## Fermi velocity, density of states near the Fermi level and mean nearest-neighbour distance of crystals that contain cobalt

For this table I ran VASP with optB88-vdW on 14 crystals that contain cobalt and took their Fermi velocity, density of states near the Fermi level and mean nearest-neighbour distance from the output. Keep in mind that the mean atomic mass is not a computed result. It is fixed by the composition.

| crystal | structure | mean atomic mass (u) | mean Fermi velocity (×10⁵ m/s) | DOS within 0.2 eV of the Fermi level (states/eV per atom) | mean nearest-neighbour distance (Å) |
|---|---|---|---|---|---|
| MnGaFeCo | F-43m | 60 | 1.1 | 1.03 | 2.4620 |
| MnFeCoGe | F-43m | 61 | 1.6 | 0.63 | 2.4655 |
| CoNiO2 | R-3m | 37 | 2.4 | 0.41 | 1.8431 |
| AlGaCo2 | Heusler | 54 | 2.7 | 0.63 | 2.4743 |
| CoNiPt2 | Pmmm | 127 | 3.0 | 1.23 | 2.6521 |
| TaCo2Rh | P4/mmm | 100 | 3.1 | 0.86 | 2.6277 |
| Fe2CoNi | P4/mmm | 57 | 3.1 | 1.05 | 2.4918 |
| TaCo2Ru | P4/mmm | 100 | 3.2 | 1.05 | 2.6329 |
| FeCo | Cmmm | 57 | 3.5 | 0.93 | 2.4390 |
| FeCo | CsCl type | 57 | 3.5 | 0.81 | 2.4517 |
| CoPtO2 | R-3m | 72 | 5.2 | 0.22 | 1.9374 |
| CoGe2 | fluorite | 68 | 5.8 | 0.49 | 2.4580 |
| AlFeCo2 | Heusler | 50 | 5.9 | 0.29 | 2.4603 |
| CoSi2 | fluorite | 38 | 7.4 | 0.35 | 2.3258 |

Where the mean nearest-neighbour distance is larger, the density of states near the Fermi level is mostly higher as well. I'd point out MnFeCoGe and FeCo (Cmmm) as a counterexample. MnFeCoGe has a mean nearest-neighbour distance of 2.4655 Å and FeCo (Cmmm) one of 2.4390 Å, while their densities of states near the Fermi level are 0.63 states/eV per atom and 0.93 states/eV per atom, so the density of states near the Fermi level of MnFeCoGe is lower.